Crystals of the NiAs type, calculated density, volume per atom and lattice parameter c

This table holds calculated density, volume per atom and lattice parameter c for 11 crystals of the NiAs type. The method is LDA, and the program is Quantum ESPRESSO. Mean atomic mass comes from the formula, not from the calculations.

```json
[
  {"crystal": "BP", "mean atomic mass (u)": 21, "density (g/cm³)": 3.495, "volume per atom (Å³)": 9.9, "c (Å)": 5.03},
  {"crystal": "BN", "mean atomic mass (u)": 12, "density (g/cm³)": 3.925, "volume per atom (Å³)": 5.2, "c (Å)": 3.98},
  {"crystal": "BeSe", "mean atomic mass (u)": 44, "density (g/cm³)": 5.184, "volume per atom (Å³)": 14.1, "c (Å)": 5.46},
  {"crystal": "AlAg", "mean atomic mass (u)": 67, "density (g/cm³)": 7.103, "volume per atom (Å³)": 15.8, "c (Å)": 8.66},
  {"crystal": "PdS", "mean atomic mass (u)": 69, "density (g/cm³)": 7.450, "volume per atom (Å³)": 15.4, "c (Å)": 5.59},
  {"crystal": "ZrSe", "mean atomic mass (u)": 85, "density (g/cm³)": 7.480, "volume per atom (Å³)": 18.9, "c (Å)": 7.31},
  {"crystal": "ZrN", "mean atomic mass (u)": 53, "density (g/cm³)": 7.552, "volume per atom (Å³)": 11.6, "c (Å)": 5.41},
  {"crystal": "NiSe", "mean atomic mass (u)": 69, "density (g/cm³)": 7.980, "volume per atom (Å³)": 14.3, "c (Å)": 5.05},
  {"crystal": "AlRh", "mean atomic mass (u)": 65, "density (g/cm³)": 8.008, "volume per atom (Å³)": 13.5, "c (Å)": 7.78},
  {"crystal": "RhAs", "mean atomic mass (u)": 89, "density (g/cm³)": 9.437, "volume per atom (Å³)": 15.6, "c (Å)": 5.40},
  {"crystal": "IrPb", "mean atomic mass (u)": 200, "density (g/cm³)": 16.419, "volume per atom (Å³)": 20.2, "c (Å)": 5.58}
]
```

A larger volume per atom tends to go with a higher mean atomic mass. AlAg and PdS break the pattern. The volume per atom of AlAg is larger (15.8 Å³ against 15.4 Å³), but its mean atomic mass is lower (67 u against 69 u). Of all entries, IrPb has the largest volume per atom (20.2 Å³) and BN the smallest (5.2 Å³).